Values of density of states at the Fermi level and mean nearest-neighbour distance in a set of crystals of space group P-3m1

All entries in the table come from PBEsol calculations in Quantum ESPRESSO and give the density of states at the Fermi level and mean nearest-neighbour distance of 11 crystals of space group P-3m1.

| crystal | DOS at the Fermi level (states/eV per atom) | mean nearest-neighbour distance (Å) |
|---|---|---|
| Ti4Al2CN | 0.495 | 2.26 |
| Ba2TiNbSe6 | 0.139 | 2.75 |
| Zr4Al2CO | 0.437 | 2.44 |
| Ti4Al2PC | 0.573 | 2.38 |
| V4Al2CO | 0.607 | 2.19 |
| Sr2TiNbSe6 | 0.163 | 2.73 |
| Ti4Al2CO | 0.390 | 2.26 |
| TiNbPb2Se6 | 0.213 | 2.66 |
| Cd3SeS2 | 0.115 | 2.73 |
| Ca2TiNbSe6 | 0.188 | 2.67 |
| Al2Mo4CO | 0.761 | 2.31 |

Crystals with a higher density of states at the Fermi level tend to have a smaller mean nearest-neighbour distance. The trend does not hold for Ti4Al2PC and Ti4Al2CO, among others: Ti4Al2PC has the higher density of states at the Fermi level of the two (0.573 states/eV per atom against 0.390 states/eV per atom) but a larger mean nearest-neighbour distance (2.38 Å against 2.26 Å). The 5 crystals that contain selenium have a mean density of states at the Fermi level of 0.164 states/eV per atom, the others one of 0.544 states/eV per atom. The highest density of states at the Fermi level in the table belongs to Al2Mo4CO (0.761 states/eV per atom), the lowest density of states at the Fermi level to Cd3SeS2 (0.115 states/eV per atom). The density of states at the Fermi level decreases steadily down the group: Ca2TiNbSe6 0.188 states/eV per atom, Sr2TiNbSe6 0.163 states/eV per atom, Ba2TiNbSe6 0.139 states/eV per atom. Calculations of this kind do not show whether all of these crystals can be made. Some of them exist only on paper.